The elastic constant C11, elastic constant C33 and elastic constant C44 tabulated here were calculated for 8 crystals that contain indium. The calculations used PW91 and were run in SIESTA 5.4.2.

| crystal | structure | C11 (GPa) | C33 (GPa) | C44 (GPa) |
|---|---|---|---|---|
| In2SbP | R3m | 77.84 | 88.19 | 21 |
| LuIn2Ge | P4/mmm | 93.59 | 80.83 | 23 |
| Ba3In2Cl2O5 | I4/mmm | 117.85 | 78.03 | 23 |
| LuIn2Si | P4/mmm | 99.92 | 84.50 | 24 |
| LuAlIn2 | P4/mmm | 102.68 | 99.10 | 30 |
| AlIn2SbP2 | I-4m2 | 104.53 | 78.66 | 34 |
| AlInO3 | R-3c | 347.57 | 293.05 | 92 |
| AlInO3 | R3m | 277.59 | 303.54 | 101 |

There is a general tendency for the elastic constant C44 to be higher where the elastic constant C11 is higher, although the pattern is not strict. Ba3In2Cl2O5 and LuAlIn2 illustrate an exception: the elastic constant C11 of Ba3In2Cl2O5 (117.85 GPa) is higher than that of LuAlIn2 (102.68 GPa), but the elastic constant C44 of Ba3In2Cl2O5 (23 GPa) is lower than that of LuAlIn2 (30 GPa). The highest elastic constant C44 in the table belongs to AlInO3 (R3m) (101 GPa). The lowest elastic constant C44 belongs to In2SbP (21 GPa). Splitting the table, the 3 entries that contain oxygen average 72 GPa in elastic constant C44, compared with 26 GPa for the others.